### Project table of films with (100) faces that contain nickel with work function, density of states near the Fermi level, mean nearest-neighbour distance and surface energy

For this entry we calculated the work function, density of states near the Fermi level, mean nearest-neighbour distance and surface energy of 9 films with (100) faces that contain nickel, using PBEsol as implemented in VASP.

| crystal | crystal structure | film | work function (eV) | DOS within 0.2 eV of the Fermi level (states/eV per atom) | mean nearest-neighbour distance (Å) | surface energy (J/m²) |
|---|---|---|---|---|---|---|
| Al3NiPtRh(100) | Amm2 | 6.3 Å | 4.9 | 0.41 | 2.5038 | 1.56 |
| CoNiIrSi6(100) | I4mm | 5.7 Å | 4.9 | 0.39 | 2.2947 | 1.68 |
| Ni6Pt(100) | C2/m | 5.0 Å | 4.7 | 1.77 | 2.4076 | 2.71 |
| CaNiAgP2(100) | I-4m2 | 4.0 Å | 3.3 | 0.50 | 2.4091 | 0.90 |
| NiPdSiGe(100) | Pmn2_1 | 6.9 Å | 4.6 | 0.41 | 2.3196 | 1.63 |
| TaNi3(100) | Pmmn | 8.4 Å | 4.9 | 0.67 | 2.4828 | 2.57 |
| CoNi2Si6(100) | Immm | 5.7 Å | 5.0 | 0.57 | 2.2992 | 1.77 |
| YNi2B2C(100) | I4/mmm | 7.0 Å | 4.2 | 0.49 | 1.8223 | 2.44 |
| Fe2CoNi(100) | Pmma | 7.0 Å | 4.7 | 1.16 | 2.4411 | 2.76 |

The work function ranges from 3.3 eV for CaNiAgP2(100) up to 5.0 eV for CoNi2Si6(100). As far as this table goes, the surface energy and the work function are not related in any obvious way.